Manganese vacancies: maximum atomic spin moment, defect formation energy and density of states near the Fermi level

The following table holds calculated maximum atomic spin moment, defect formation energy and density of states near the Fermi level for 6 manganese vacancies. VASP was used with r2SCAN for all of them.

<table>
<tr><th>crystal</th><th>crystal structure</th><th>defect</th><th>max. spin moment of an atom (μB)</th><th>defect formation energy (eV)</th><th>DOS within 0.4 eV of the Fermi level (states/eV per atom)</th></tr>
<tr><td>MnAlGe</td><td>P4/nmm</td><td>Mn vacancy, cell of 23 atoms</td><td>2.85</td><td>0.86</td><td>0.334</td></tr>
<tr><td>ScMnAsO</td><td>P4/nmm</td><td>Mn vacancy, cell of 31 atoms</td><td>3.79</td><td>0.01</td><td>0.376</td></tr>
<tr><td>MnNiSb</td><td>half-Heusler</td><td>Mn vacancy, cell of 23 atoms</td><td>3.94</td><td>1.66</td><td>0.427</td></tr>
<tr><td>MnPd</td><td>CsCl type</td><td>Mn vacancy, cell of 31 atoms</td><td>4.19</td><td>1.64</td><td>0.429</td></tr>
<tr><td>MnSi</td><td>P2_13</td><td>Mn vacancy, cell of 31 atoms</td><td>2.49</td><td>1.85</td><td>0.441</td></tr>
<tr><td>MnPt5P</td><td>P4/mmm</td><td>Mn vacancy, cell of 27 atoms</td><td>4.16</td><td>3.10</td><td>0.538</td></tr>
</table>

The density of states near the Fermi level and the defect formation energy tend to rise together. There may be exceptions. An exception is the Mn vacancy in ScMnAsO. Its density of states near the Fermi level of 0.376 states/eV per atom is higher than the 0.334 states/eV per atom of the Mn vacancy in MnAlGe. Its defect formation energy of 0.01 eV is lower than the 0.86 eV of the Mn vacancy in MnAlGe. The highest density of states near the Fermi level in the table belongs to the Mn vacancy in MnPt5P, at 0.538 states/eV per atom. The lowest belongs to the Mn vacancy in MnAlGe, at 0.334 states/eV per atom. Defects are treated as neutral. The reference for exchanged atoms is the pure elements.